### Calculated values of maximum shift of a host atom and maximum gap near the Fermi level for point defects in crystals that contain selenium

The table lists 12 point defects in crystals that contain selenium together with their maximum shift of a host atom and maximum gap near the Fermi level, calculated with PBEsol in the unnamed plane-wave code.

| crystal | crystal structure | defect | max. shift of a host atom (Å) | max. gap near the Fermi level (eV) |
|---|---|---|---|---|
| ZrHfSnSe6 | – | Hf-on-Zr antisite, sheet, cell of 36 atoms | 0.019 | 0.4 |
| MgZn3Se2S2 | P3m1 | Zn-on-Mg antisite, cell of 32 atoms | 0.090 | 1.4 |
| Pb2SeS | P2/m | Pb vacancy (site 2 of 4), cell of 23 atoms | 0.173 | 0.3 |
| Zn2SeS | R3m | Zn vacancy (next to 1 S and 3 Se), cell of 27 atoms | 0.217 | 1.5 |
| MgCd5Se6 | P3m1 | Cd vacancy (site 4 of 5), cell of 47 atoms | 0.327 | 0.8 |
| Ca3SnSe4 | Pmmm | F interstitial, cell of 33 atoms | 0.352 | 1.0 |
| Zn2HgTe2Se | Cm | Hg-on-Se antisite, +4.5% biaxial strain in the (10-10) plane, cell of 24 atoms | 0.405 | 0.3 |
| LuTlSe2 | R-3m | Cu interstitial, cell of 29 atoms | 0.462 | 0.8 |
| Zn5Se2S3 | R3m | S vacancy (site 1 of 3), cell of 29 atoms | 0.697 | 1.5 |
| Zn6TeSeS4 | P3m1 | S interstitial, cell of 37 atoms | 0.923 | 0.7 |
| Sn3Se3S | – | Sn vacancy (next to 1 S and 3 Se), sheet, cell of 27 atoms | 1.356 | 0.3 |
| NaLiAl2Se4 | C222_1 | Al vacancy (site 1 of 2), cell of 31 atoms | 1.689 | 1.2 |

The largest maximum shift of a host atom in the table belongs to the Al vacancy in NaLiAl2Se4, with 1.689 Å, and the smallest to the Hf-on-Zr antisite in ZrHfSnSe6, with 0.019 Å. No systematic dependence of the maximum gap near the Fermi level on the maximum shift of a host atom can be discerned among the crystals listed.